### Crystals that contain yttrium: mean nearest-neighbour distance and density

This table gives calculated mean nearest-neighbour distance and density for 6 crystals that contain yttrium. The method is PET-OMat-S, and the calculations were done in UPET. The mean atomic mass is not a calculated result. It follows from the chemical formula.

```
crystal          structure  mean nearest-neighbour distance (Å)  mean atomic mass (u)  density (g/cm³)
YNiSb         half-Heusler                                2.752                  89.8             6.97
YGaN2                 R-3m                                2.276                  46.7             6.34
Y2Sc2GaIn2N7          Imm2                                2.278                  47.5             6.20
NaYZr2O6              Amm2                                2.091                  39.0             4.54
YAl3N4                C2/m                                2.032                  28.2             4.50
YAl2BN4                 Pm                                1.718                  26.2             3.53
```

The order by mean atomic mass and the order by mean nearest-neighbour distance agree for every crystal in the table.